### Band gap and surface energy of films with (010) faces

The table lists band gap and surface energy for 15 films with (010) faces. All values were calculated with PBEsol in GPAW 26.7.0 with local orbitals.

| crystal | crystal structure | film | band gap (eV) | surface energy (J/m²) |
|---|---|---|---|---|
| Nb2VWO8(010) | Cmm2 | 6.8 Å | 0.00 | 1.067 |
| RuWP2(010) | Pmn2_1 | 11.6 Å | 0.00 | 2.495 |
| GeSnTe2(010) | Cm | 6.4 Å | 0.41 | 0.517 |
| Al3InN4(010) | Cm | 4.8 Å | 1.14 | 2.147 |
| PbBi(010) | P2_1/m | 17.9 Å | 0.00 | 0.454 |
| Ge2BiSbTe5(010) | Cm | 12.1 Å | 0.52 | 0.220 |
| ScAlN2(010) | Pmmn | 8.7 Å | 1.00 | 1.287 |
| Co2P(010) | Pnma | 6.9 Å | 0.00 | 2.956 |
| ZrHfIn2(010) | P2_1/m | 4.1 Å | 0.00 | 1.444 |
| Nb2O5(010) | Pmmn | 12.9 Å | 0.98 | 0.798 |
| Pb6Te3Se2S(010) | C2/m | 6.6 Å | 0.00 | 0.600 |
| BiSbTe4(010) | C2/m | 6.9 Å | 0.00 | 0.451 |
| SiGeO4(010) | Pc | 14.1 Å | 3.11 | 1.572 |
| GaAlSb2(010) | Cm | 8.3 Å | 0.00 | 0.607 |
| Sn2PbO3(010) | P2_1/m | 7.9 Å | 0.93 | 0.596 |

The surface energy does not follow the band gap in any clear way in these data.